### Crystals that contain lanthanum: elastic constant C44, longitudinal speed of sound and Poisson's ratio

For 6 crystals that contain lanthanum, the elastic constant C44, longitudinal speed of sound and Poisson's ratio were computed at the PBEsol level with the unnamed plane-wave code. The table gives the results.

| crystal | C44 (GPa) | longitudinal speed of sound (km/s) | Poisson's ratio |
|---|---|---|---|
| La4Y2O9 (R3) | 65.54 | 5.299 | 0.3599 |
| Ca3La3Cd2 (R-3m) | 11.49 | 2.947 | 0.3438 |
| La2Ni2Sn (P4/mbm) | 42.54 | 3.903 | 0.3261 |
| LaAuSb2 (P4/nmm) | 34.48 | 3.555 | 0.3023 |
| LaRuC (P4/nmm) | 14.43 | 3.845 | 0.2698 |
| LaHfN2 (R-3m) | 139.77 | 5.979 | 0.2363 |

At the top of the longitudinal speed of sound range stands LaHfN2 with 5.979 km/s. At the bottom stands Ca3La3Cd2 with 2.947 km/s. The longitudinal speed of sound and the elastic constant C44 tend to move together. Where the longitudinal speed of sound is higher, the elastic constant C44 is mostly higher too. Compare LaRuC and LaAuSb2: the longitudinal speed of sound is 3.845 km/s for LaRuC and 3.555 km/s for LaAuSb2, while the elastic constant C44 is 14.43 GPa and 34.48 GPa. Against the tendency, the elastic constant C44 of LaRuC is lower.